Table of basal-plane product of resistivity and mean free path, formation energy, maximum zone-centre phonon frequency without LO shift and density for crystals that contain tantalum

Listed here are the basal-plane product of resistivity and mean free path, formation energy, maximum zone-centre phonon frequency without LO shift and density of 10 crystals that contain tantalum, each value calculated with PBEsol in the unnamed plane-wave code.

```
crystal	basal-plane product of resistivity and mean free path (×10⁻¹⁶ Ω m²)	formation energy (eV/atom)	max. phonon at Γ, no LO shift (cm⁻¹)	density (g/cm³)
TaRu2Ge (P4/mmm)	6.9	-0.2954	211.8	13.0
TiTa2Ru3 (P-3m1)	7.6	-0.4376	218.4	13.1
HfTaC (P3m1)	8.4	-0.6355	614.6	14.1
TaAlIr2 (P4/mmm)	8.7	-0.8160	359.2	17.0
TiTa2Al (P4/mmm)	8.9	-0.0580	299.1	10.9
TaAl2Rh (P4/mmm)	9.7	-0.4594	361.7	9.4
ZrTaCu2 (P-6m2)	13.3	0.2353	210.8	10.5
TaVGe (P3m1)	13.7	0.0812	298.1	10.5
TiTaNb2C2 (P3m1)	13.7	-0.5941	653.5	9.0
ZrTaGe2 (P4/mmm)	14.5	-0.3717	289.6	9.3
```

Crystals with a higher density mostly have a smaller basal-plane product of resistivity and mean free path. I note TaAlIr2 and TaRu2Ge as one departure from the rule. The density of TaAlIr2 (17.0 g/cm³) is higher than that of TaRu2Ge (13.0 g/cm³), and still its basal-plane product of resistivity and mean free path, 8.7 ×10⁻¹⁶ Ω m², is larger than 6.9 ×10⁻¹⁶ Ω m². In density, TaAl2Rh and ZrTaGe2 are almost equal, at 9.4 g/cm³ and 9.3 g/cm³. In basal-plane product of resistivity and mean free path they are not, at 9.7 ×10⁻¹⁶ Ω m² and 14.5 ×10⁻¹⁶ Ω m². Of the crystals listed, ZrTaGe2 has the largest basal-plane product of resistivity and mean free path (14.5 ×10⁻¹⁶ Ω m²) and TaRu2Ge the smallest basal-plane product of resistivity and mean free path (6.9 ×10⁻¹⁶ Ω m²).